Table of work function and density of states near the Fermi level for films with (001) faces

Included here are 12 films with (001) faces, each with its work function and density of states near the Fermi level. The calculations were carried out in the unnamed plane-wave code at the r2SCAN level.

| crystal | crystal structure | film | work function (eV) | DOS within 0.2 eV of the Fermi level (states/eV per atom) |
|---|---|---|---|---|
| ZrN(001) | rock salt | 15.9 Å | 2.12 | 0.34 |
| TiCu6Sn(001) | – | 10 Å, Ti at the surface | 3.71 | 0.67 |
| NbWMo(001) | – | 10 Å, Mo at the surface | 3.76 | 1.44 |
| W2Mo5(001) | – | 10 Å, Mo at the surface | 3.79 | 0.82 |
| Ti(001) | fcc | 6.1 Å | 3.94 | 2.20 |
| Ag(001) | fcc | 6.2 Å | 4.29 | 0.35 |
| InCu6Sn(001) | – | 10 Å, In at the surface | 4.35 | 0.31 |
| TiC(001) | rock salt | 6.4 Å | 4.40 | 0.17 |
| V3Cu2(001) | I4/mmm | 20.6 Å | 4.57 | 0.83 |
| FeNi(001) | Pmma | 17.2 Å | 4.60 | 0.57 |
| Ta4InTe4Se4(001) | F-43m | 5.6 Å | 4.68 | 0.70 |
| Pt(001) | fcc | 5.9 Å | 5.74 | 1.65 |

Sorting by work function does not bring the values of density of states near the Fermi level into any recognisable order. The values of work function span from 2.12 eV (ZrN(001)) up to 5.74 eV (Pt(001)).